**Table of band gap and volume per atom for crystals that contain fluorine**

The table lists the band gap and volume per atom of 16 crystals that contain fluorine, all calculated with WC in SIESTA 5.4.2.

```json
[
  {"crystal": "Li2HfF6", "structure": "P-31m", "band gap (eV)": 7.574, "volume per atom (Å³)": 11.05},
  {"crystal": "RbKCa2F6", "structure": "Fm-3m", "band gap (eV)": 6.509, "volume per atom (Å³)": 17.12},
  {"crystal": "Rb2KBiF6", "structure": "Fm-3m", "band gap (eV)": 4.859, "volume per atom (Å³)": 21.50},
  {"crystal": "KCaCO3F", "structure": "P-6m2", "band gap (eV)": 4.635, "volume per atom (Å³)": 14.14},
  {"crystal": "BaIF", "structure": "P4/nmm", "band gap (eV)": 4.079, "volume per atom (Å³)": 27.26},
  {"crystal": "Li2ZnCdF6", "structure": "R3", "band gap (eV)": 4.026, "volume per atom (Å³)": 11.08},
  {"crystal": "SbF3", "structure": "Fm-3m", "band gap (eV)": 3.407, "volume per atom (Å³)": 11.12},
  {"crystal": "KBiF6", "structure": "P4_2/mcm", "band gap (eV)": 2.356, "volume per atom (Å³)": 18.11},
  {"crystal": "HfVF6", "structure": "Fm-3m", "band gap (eV)": 1.586, "volume per atom (Å³)": 16.35},
  {"crystal": "Mg2ScSe3F", "structure": "P-6m2", "band gap (eV)": 1.575, "volume per atom (Å³)": 18.35},
  {"crystal": "InF3", "structure": "Fm-3m", "band gap (eV)": 0.329, "volume per atom (Å³)": 9.94},
  {"crystal": "Na2ScTe2F", "structure": "Cmmm", "band gap (eV)": 0.190, "volume per atom (Å³)": 24.98},
  {"crystal": "MoSnO4F2", "structure": "Pmmm", "band gap (eV)": 0.000, "volume per atom (Å³)": 15.45},
  {"crystal": "SnSbF", "structure": "P-6m2", "band gap (eV)": 0.000, "volume per atom (Å³)": 20.45},
  {"crystal": "Cu5Br4F", "structure": "I4/mmm", "band gap (eV)": 0.000, "volume per atom (Å³)": 18.34},
  {"crystal": "Rb2KVF6", "structure": "Fm-3m", "band gap (eV)": 0.000, "volume per atom (Å³)": 17.29}
]
```

With a volume per atom of 11.05 Å³ for Li2HfF6 and 11.12 Å³ for SbF3, the two are close. Their band gap is not: 7.574 eV and 3.407 eV. Across the table, the volume per atom and the band gap vary without a clear pattern between them.

As a rule, WC underestimates band gaps compared with measurement.